### Electron affinity, ionisation energy and minimum direct gap across films with (100) faces

The table lists electron affinity, ionisation energy and minimum direct gap for 10 films with (100) faces, calculated with PBE in CP2K. Before this step, each structure was relaxed with PBEsol.

| crystal | crystal structure | film | electron affinity (eV) | ionisation energy (eV) | minimum direct gap (eV) |
|---|---|---|---|---|---|
| YSc4N5(100) | C2/m | 13.9 Å | 3.6 | 3.84 | 0.3 |
| BaLiTeF(100) | P4/nmm | 8.9 Å | 1.9 | 3.85 | 2.0 |
| SiGe2Sn(100) | Pmn2_1 | 10.3 Å, H-capped | 3.6 | 4.49 | 1.0 |
| Y2Si3N4O3(100) | P-42_1m | 11.4 Å | 2.9 | 4.58 | 1.7 |
| Ga5SbAs2P2(100) | I-4m2 | 8.0 Å | 4.0 | 4.62 | 0.7 |
| AlGa4As5(100) | Imm2 | 6.0 Å | 4.8 | 5.01 | 0.5 |
| ScNbO4(100) | Pmn2_1 | 10.2 Å | 4.3 | 6.86 | 2.6 |
| YNbO4(100) | P2_1 | 10.2 Å | 4.2 | 6.93 | 2.8 |
| LaNbSi2O8(100) | I-4m2 | 6.9 Å | 4.8 | 7.29 | 2.6 |
| TiO2(100) | Pbcn | 11.3 Å | 5.3 | 7.73 | 2.5 |

Crystals with a larger minimum direct gap mostly have a higher ionisation energy as well. The tendency does not hold for BaLiTeF(100) and AlGa4As5(100). Despite a larger minimum direct gap (2.0 eV against 0.5 eV), BaLiTeF(100) has a lower ionisation energy, 3.85 eV against 5.01 eV. For the 5 crystals that contain oxygen, the mean minimum direct gap comes to 2.4 eV. The other crystals give 0.9 eV. YNbO4(100) has the largest minimum direct gap, 2.8 eV. YSc4N5(100) has the smallest, 0.3 eV.